# Films that contain indium: band gap, ionisation energy and electron affinity

The following table holds 9 films that contain indium. For each of them the band gap, ionisation energy and electron affinity were calculated with PBE, and the program used was SIESTA. Before these calculations, the structures were relaxed with a different method, PBEsol.

\begin{tabular}{lrrrrr}
\hline
crystal & crystal structure & film & band gap (eV) & ionisation energy (eV) & electron affinity (eV) \\
\hline
Sc2GaInO6(10-10) & P-3m1 & 8.7 Å & 2.054 & 5.75 & 3.70 \\
InAuSe2(11-20) & R3m & 4.3 Å & 1.869 & 5.47 & 3.60 \\
In3Sb2As(11-20) & P3m1 & 4.5 Å & 1.333 & 4.77 & 3.43 \\
GaInO3(10-10) & P6\_3/mmc & 8.6 Å & 1.208 & 6.04 & 4.83 \\
InP(110) & zinc blende & 16.6 Å & 1.199 & 5.04 & 3.84 \\
Ga3InAs4(010) & Cm & 6.1 Å & 0.915 & 5.20 & 4.28 \\
SrIn2P2(11-20) & P6\_3/mmc & 4.1 Å & 0.632 & 3.33 & 2.70 \\
YAlInN3(11-20) & P3m1 & 9.7 Å & 0.534 & 3.52 & 2.99 \\
InBP2(11-20) & R3m & 5.4 Å & 0.206 & 4.11 & 3.90 \\
\hline
\end{tabular}

Of all the crystals in the table, Sc2GaInO6(10-10) has the largest band gap, 2.054 eV, and InBP2(11-20) the smallest, 0.206 eV. If we compare two crystals, the one with the larger band gap will in most cases also have the higher ionisation energy.

InAuSe2(11-20) and GaInO3(10-10) go against this. Although InAuSe2(11-20) has the larger band gap of the two (1.869 eV and 1.208 eV), its ionisation energy of 5.47 eV is lower than the 6.04 eV of GaInO3(10-10). Averaged over the 3 crystals that contain phosphorus, the band gap is 0.679 eV, compared with 1.319 eV for the remaining crystals.